Band gap and ionisation energy in a set of sheets that contain tellurium

Below are band gap and ionisation energy for 10 sheets that contain tellurium. They come from calculations with HSE06@PBE, carried out in GPAW 26.7.0. These calculations start from structures relaxed earlier with r2SCAN+rVV10.

\begin{tabular}{lrrr}
\hline
crystal & form & band gap (eV) & ionisation energy (eV) \\
\hline
MoTe4Br & 2 layers & 1.402 & 5.154 \\
GeSnBi4Te8 & 2 layers & 0.951 & 5.067 \\
BiSb5Te6Se3 & 2 layers & 0.751 & 5.028 \\
WMoTe3Se & 2 layers & 1.427 & 5.014 \\
SnBiSbTe4 & 2 layers & 0.721 & 4.913 \\
MoTe2 & turned 180°, Te over Mo & 1.392 & 4.901 \\
GeSnSb4Te8 & 2 layers & 0.681 & 4.724 \\
WTe2 & 4 layers & 1.267 & 4.667 \\
Sn2TeSe & 2 layers & 1.232 & 4.543 \\
Ge2TeSe & 2 layers & 1.192 & 4.467 \\
\hline
\end{tabular}

Across these crystals, the band gap does not follow the ionisation energy in any obvious way. The ionisation energy hardly separates SnBiSbTe4 (4.913 eV) from MoTe2 (4.901 eV), while the band gap does: 0.721 eV compared with 1.392 eV.